Here we give the distance to the site's neighbours and change in volume per atom of 10 point defects in crystals that contain tungsten. The values come from SCAN calculations in VASP 6.6.1.

\begin{tabular}{lrrrr}
\hline
crystal & crystal structure & defect & mean distance to neighbours (Å) & change in volume (\%) \\
\hline
NbWCN & P3m1 & 25\% Ta & 2.227 & -0.11 \\
W & bcc & 12.5\% Mo & 2.730 & -0.08 \\
WS3 & ReO3 type & Mo-doped, cell of 32 atoms & 2.331 & 0.12 \\
WB2 & P6\_3/mmc & 12.5\% C & 1.679 & 0.44 \\
Ta3W3N4 & P4mm & 25\% O & 2.226 & 0.53 \\
HfWO5 & Pmma & Ta-doped, cell of 28 atoms & 1.962 & 1.39 \\
TaWSi3Ge & Amm2 & Sb-doped, cell of 36 atoms & 2.759 & 1.72 \\
WMoO6 & P4mm & 16.7\% N & 1.800 & 1.81 \\
WO3 & P4/nmm & P-doped, cell of 32 atoms & 2.233 & 6.64 \\
TaWO4 & Cmmm & 25\% Br & 2.664 & 21.86 \\
\hline
\end{tabular}

The change in volume per atom ranges from -0.11 % for NbWCN with 25% Ta to 21.86 % for TaWO4 with 25% Br. No clear pattern connects the change in volume per atom with the distance to the site's neighbours in this table. The mean change in volume per atom is 7.92 % for the 4 crystals that contain oxygen, and 0.44 % for the rest.